# Films that contain lithium: ionisation energy, minimum direct gap and electron affinity

This entry collects 14 films that contain lithium. For each one I list the ionisation energy, minimum direct gap and electron affinity, calculated in GPAW at the HSE06@PBE level. I used structures relaxed beforehand with PBEsol.

```
crystal           crystal structure                   film  ionisation energy (eV)  minimum direct gap (eV)  electron affinity (eV)
Li3Al3H2F10(110)                  –  9 Å, H at the surface                   8.641                    7.396                     1.5
Li2NbBiO6(11-20)                R-3                 10.4 Å                   8.399                    2.495                     6.0
LiBr(001)                 rock salt                 16.2 Å                   7.361                    6.098                     1.3
LiZnPS4(100)                    I-4                 14.3 Å                   7.016                    3.893                     3.3
Li5BrCl4(010)                  Immm                  7.7 Å                   6.937                    5.890                     1.0
LiGaS2(10-10)                 P-3m1                 18.3 Å                   6.869                    2.373                     4.6
Li2HIO(001)                    Pnma                 13.0 Å                   6.524                    4.818                     1.7
NaLiGa2Te4(100)                 I-4                 10.1 Å                   5.721                    2.343                     3.4
Li2PdO2(010)                   Immm                  5.7 Å                   5.435                    3.251                     2.4
Li2O(111)              antifluorite                 15.9 Å                   5.213                    4.328                     0.9
LiZnN(110)             half-Heusler                  5.2 Å                   4.958                    1.644                     3.3
LiAgTe(110)            half-Heusler                 11.5 Å                   4.819                    1.960                     2.9
LiMgN(001)                     Pnma                 10.0 Å                   3.646                    1.463                     2.4
CaLiP(10-10)                  P-62m                 12.0 Å                   3.294                    1.571                     1.7
```

- As a rough rule, a larger minimum direct gap comes with a higher ionisation energy in these crystals.
- Compare Li2HIO(001) and Li2NbBiO6(11-20). The minimum direct gap of Li2HIO(001) is larger (4.818 eV against 2.495 eV), and still its ionisation energy is lower (6.524 eV against 8.399 eV).
- I get the smallest minimum direct gap for LiMgN(001) (1.463 eV) and the largest minimum direct gap for Li3Al3H2F10(110) (7.396 eV).